The table below lists the minimum direct gaps of 10 crystals of space group R-3m that contain oxygen, which we calculate with LDA in GPAW 26.7.0. A relaxation with PBEsol provides the crystal structures used here. Unlike the other values, the mean atomic mass follows from the formula and requires no calculation.

```
crystal    mean atomic mass (u)  minimum direct gap (eV)
LaAgO2                    69.69                    2.929
RbLaO2                    64.09                    3.275
SrPb2P2O8                 53.23                    3.899
K2CdSe2O6                 40.41                    3.916
LiRhO2                    35.46                    1.363
KCoO2                     32.51                    0.990
NaCoO2                    28.48                    0.841
LiGaO2                    27.17                    4.168
LiCoO2                    24.47                    0.963
K2CaC2O6                  21.66                    4.243
```

Across the table, the minimum direct gap gives no clear indication of the mean atomic mass.

Whether every crystal in this list can be made remains open, since calculations like these do not address it. Some are known only on paper.